Collected here are the substitution energy and distance to the site's neighbours of 15 arsenic-doped crystals that contain sulfur. None of the values is taken from experiment, since each was obtained in a PET-OMAD-S calculation with UPET 0.3.1.

| crystal | crystal structure | defect | substitution energy (eV) | mean distance to neighbours (Å) |
|---|---|---|---|---|
| PbS | rock salt | As-doped, cell of 32 atoms | 1.392 | 2.933 |
| Ge2SeS3 | – | As-doped, sheet, cell of 36 atoms | 1.350 | 2.514 |
| Ge4Te2SeS | Pm | As-doped, cell of 32 atoms | 0.567 | 2.758 |
| Re3MoTe4S4 | R3m | As-doped, cell of 24 atoms | 0.459 | 2.622 |
| NbSnS2 | P6_3/mmc | As-doped, cell of 32 atoms | 0.633 | 2.602 |
| CdHgS2 | P3m1 | As-doped, cell of 36 atoms | 1.399 | 2.534 |
| TaAgS3 | Cmcm | As-doped, cell of 30 atoms | 1.553 | 2.526 |
| WS2 | – | As-doped, sheet, cell of 36 atoms | 1.480 | 2.562 |
| Pb3Se2S | I4/mmm | As-doped, cell of 30 atoms | 1.240 | 2.940 |
| Hg2TeS | R3m | As-doped, cell of 28 atoms | 0.730 | 2.546 |
| Zn5CdS6 | P3m1 | As-doped, cell of 36 atoms | 2.185 | 2.413 |
| Ta3NbS8 | – | As-doped, sheet, cell of 36 atoms | 2.146 | 2.621 |
| TiSeS | – | As-doped, sheet, cell of 36 atoms | 1.967 | 2.508 |
| ZnS | P6_3mc | As-doped, cell of 36 atoms | 2.460 | 2.359 |
| ReMoTe2S2 | Imm2 | As-doped, cell of 24 atoms | 0.670 | 2.629 |

The substitution energy and the distance to the site's neighbours broadly move in opposite directions, so that crystals whose substitution energy is higher usually have a smaller distance to the site's neighbours. Not all crystals follow the trend, as As-doped Ta3NbS8 and As-doped Ge2SeS3 show. The substitution energy is higher for As-doped Ta3NbS8 (2.146 eV versus 1.350 eV), but the distance to the site's neighbours of As-doped Ta3NbS8, 2.621 Å, is larger than that of As-doped Ge2SeS3, 2.514 Å. At the upper end of the distance to the site's neighbours values stands As-doped Pb3Se2S with 2.940 Å, and at the lower end stands As-doped ZnS with 2.359 Å.

The defects are neutral, and their energies refer to atoms exchanged with the pure elements.